Calculated basal-plane product of resistivity and mean free path, longitudinal speed of sound and Poisson's ratio of crystals of space group P6/mmm

For 7 crystals of space group P6/mmm, the basal-plane product of resistivity and mean free path, longitudinal speed of sound and Poisson's ratio given here were calculated with PBEsol, using VASP 6.6.1.

| crystal | basal-plane product of resistivity and mean free path (×10⁻¹⁶ Ω m²) | longitudinal speed of sound (km/s) | Poisson's ratio |
|---|---|---|---|
| LaCu2 | 9.527 | 3.71 | 0.376 |
| Li2Ag | 10.735 | 3.65 | 0.323 |
| SrPd5 | 12.208 | 4.64 | 0.312 |
| MgCu2 | 7.261 | 4.96 | 0.311 |
| TaCu2 | 28.697 | 4.94 | 0.301 |
| NbB2 | 6.229 | 9.22 | 0.210 |
| TiB2 | 20.914 | 11.67 | 0.121 |

The Poisson's ratio ranges from 0.121 for TiB2 to 0.376 for LaCu2. A tendency can be seen for the Poisson's ratio to be lower in those crystals whose longitudinal speed of sound is higher. An exception is LaCu2 compared with Li2Ag: its longitudinal speed of sound is higher, 3.71 km/s against 3.65 km/s, yet its Poisson's ratio, 0.376, is higher than the 0.323 of Li2Ag. Separating the 3 crystals that contain copper from the others gives mean Poisson's ratio values of 0.329 and 0.241 respectively.